Calculated density and volume per atom for 12 crystals of three elements are tabulated here. Method: PET-OMat-S, program: UPET. Only the mean atomic mass is not computed here. It is derived from the formula.

| crystal | structure | density (g/cm³) | volume per atom (Å³) | mean atomic mass (u) |
|---|---|---|---|---|
| MgMnS2 | Cm | 3.29 | 18.11 | 35.84 |
| ZnCd2S3 | I-4m2 | 4.45 | 24.04 | 64.40 |
| Ti4Al3Ru | Im-3m | 4.92 | 15.75 | 46.69 |
| NaInTe2 | I4/mcm | 5.05 | 32.34 | 98.25 |
| ZrVO4 | P-4m2 | 5.35 | 10.66 | 34.36 |
| MnFeP2 | Cm | 6.18 | 11.60 | 43.18 |
| MgIrAs2 | R3m | 6.36 | 23.92 | 91.59 |
| MnCrTe2 | P-3m1 | 6.48 | 23.18 | 90.53 |
| Ni2PI | P-6m2 | 6.81 | 16.77 | 68.81 |
| Hf3VSi8 | C222 | 7.31 | 15.36 | 67.59 |
| AgBiO2 | C2/m | 7.63 | 18.98 | 87.21 |
| Ta2ZnO6 | P4_2/mnm | 8.14 | 11.87 | 58.14 |

As a rule, though not without exceptions, a crystal with a larger volume per atom also has a higher mean atomic mass. The comparison between MgMnS2 and Hf3VSi8 breaks the pattern. The volume per atom is 18.11 Å³ for MgMnS2 and 15.36 Å³ for Hf3VSi8, but the mean atomic mass of MgMnS2, 35.84 u, is lower than the 67.59 u found for Hf3VSi8. The volume per atom is largest for NaInTe2 and smallest for ZrVO4, at 32.34 Å³ and 10.66 Å³. With almost equal volume per atom, 24.04 Å³ for ZnCd2S3 and 23.92 Å³ for MgIrAs2, the two still differ clearly in mean atomic mass, at 64.40 u and 91.59 u.